# Crystals that contain silicon: mean nearest-neighbour distance and density

This table collects 11 crystals that contain silicon together with their mean nearest-neighbour distance and density. The values come from calculations with MACE-MPA-0, run in MACE. The mean atomic mass only depends on which atoms are in the formula, so it is not part of the calculated results.

\begin{tabular}{lrrr}
\hline
crystal & mean atomic mass (u) & mean nearest-neighbour distance (Å) & density (g/cm³) \\
\hline
Mg4SiSn (P4/mmm) & 40.7 & 2.813 & 2.85 \\
MoSiGe (Cmmm) & 65.6 & 2.638 & 7.48 \\
HfTiSiGe (Pm) & 81.8 & 2.568 & 8.19 \\
ZrTa3Si4 (Cmc2\_1) & 93.3 & 2.508 & 9.86 \\
SiGe2Sn (R-3m) & 73.0 & 2.501 & 4.82 \\
CrFeCoSi (F-43m) & 48.7 & 2.426 & 7.36 \\
Mn3Si (Fm-3m) & 48.2 & 2.418 & 7.36 \\
Os4Si3Ge (R3) & 114.7 & 2.394 & 13.62 \\
Zn3Ni10Si3 (Amm2) & 54.2 & 2.362 & 7.92 \\
BaSiO3 (cubic perovskite) & 42.7 & 2.081 & 6.24 \\
TiCd2SiO6 (Fm-3m) & 39.7 & 1.978 & 6.28 \\
\hline
\end{tabular}

The density runs from 2.85 g/cm³ for Mg4SiSn up to 13.62 g/cm³ for Os4Si3Ge. Crystals with a higher density mostly have a higher mean atomic mass as well.

Here is one case that does not fit: the density is 7.36 g/cm³ for Mn3Si and 4.82 g/cm³ for SiGe2Sn, while the mean atomic mass is 48.2 u for Mn3Si and 73.0 u for SiGe2Sn, so Mn3Si has the lower mean atomic mass of the two. Although its atoms are heavier, SiGe2Sn is less dense than Mn3Si. The reason is the volume per atom: 25.18 Å³ for SiGe2Sn against 10.88 Å³ for Mn3Si. Since density is mean atomic mass over volume per atom, that is all there is to it.